Calculated values of the band gaps are reported for 14 crystals of three elements. VASP 6.6.1 was used throughout, with G0W0@HSE06 as the method. The crystal structures had been relaxed beforehand with PBEsol. The mean atomic mass in the table is not a result of the calculations but follows directly from the chemical formula.

```
crystal           mean atomic mass (u)  band gap (eV)
GaBN2 (P3m1)                     27.14           5.34
NbTlF8 (Amm2)                    44.93           4.67
MgZnS2 (P-4m2)                   38.45           4.64
ScTaO4 (Cmmm)                    48.32           4.57
Ti2N2O (Cmc2_1)                  27.95           3.84
NbCu3S4 (P-43m)                  51.47           2.90
Al2AsP (Pmn2_1)                  39.96           2.48
CsNa2P (Heusler)                 52.47           2.14
InBN2 (P3m1)                     38.41           2.11
ZnCd3Te4 (Cm)                   114.13           2.03
ZnCd3Se4 (P-43m)                 89.81           1.97
HgPtS2 (P3m1)                   114.95           1.45
AlTlSe2 (I4/mcm)                 97.33           1.29
GaTlSe2 (I4/mcm)                108.01           1.16
```

Crystals with a larger band gap tend to have a lower mean atomic mass. This tendency does not hold for ScTaO4 and InBN2. Although ScTaO4 has the larger band gap of the two (4.57 eV against 2.11 eV), its mean atomic mass, 48.32 u, is higher than that of InBN2, 38.41 u.